**Table of maximum lasting d-shell moment, quasiparticle mass enhancement and Sommerfeld coefficient for crystals of space group P-6m2**

For 9 crystals of space group P-6m2, the maximum lasting d-shell moment, quasiparticle mass enhancement and Sommerfeld coefficient given below were calculated with PBEsol+DMFT using w2dynamics. The calculations use structures relaxed earlier with r2SCAN. The calculations assume a paramagnet at 600 K. Mean atomic mass is fixed by the formula and needs no calculation.

| crystal | max. lasting moment of a d shell (μB) | mean atomic mass (u) | mass enhancement | Sommerfeld coefficient γ (mJ/(K²·mol of atoms)) |
|---|---|---|---|---|
| Ta3MoN4 | 0.110 | 86.9 | 1.1 | 1.191 |
| Mo2P3 | 0.054 | 57.0 | 1.1 | 0.569 |
| ZrTiN2 | 0.062 | 41.8 | 1.1 | 0.785 |
| TaMoN2 | 0.109 | 76.2 | 1.1 | 1.319 |
| Sc7Ti | 0.545 | 45.3 | 1.1 | 5.869 |
| Sr2NiCuP2 | 0.142 | 59.9 | 1.4 | 0.929 |
| GaRu3Ge2 | 0.369 | 86.4 | 1.4 | 6.025 |
| Sr2NiCuAs2 | 0.209 | 74.6 | 1.5 | 1.394 |
| Sr2NiCuSb2 | 0.304 | 90.2 | 1.8 | 2.559 |

- Of the crystals listed, GaRu3Ge2 has the largest Sommerfeld coefficient (6.025 mJ/(K²·mol of atoms)) and Mo2P3 the smallest Sommerfeld coefficient (0.569 mJ/(K²·mol of atoms)).
- Maximum lasting d-shell moment and Sommerfeld coefficient tend to rise together, a larger maximum lasting d-shell moment mostly going with a larger Sommerfeld coefficient.
- Although the maximum lasting d-shell moment of Sr2NiCuP2 is larger than that of TaMoN2 (0.142 μB against 0.109 μB), its Sommerfeld coefficient is smaller (0.929 mJ/(K²·mol of atoms) against 1.319 mJ/(K²·mol of atoms)).
- Averaged over the 3 crystals that contain molybdenum, the Sommerfeld coefficient is 1.026 mJ/(K²·mol of atoms), compared with 2.927 mJ/(K²·mol of atoms) for the rest.

Whether each of these crystals can be made is not shown by such calculations. Some of them exist only on paper.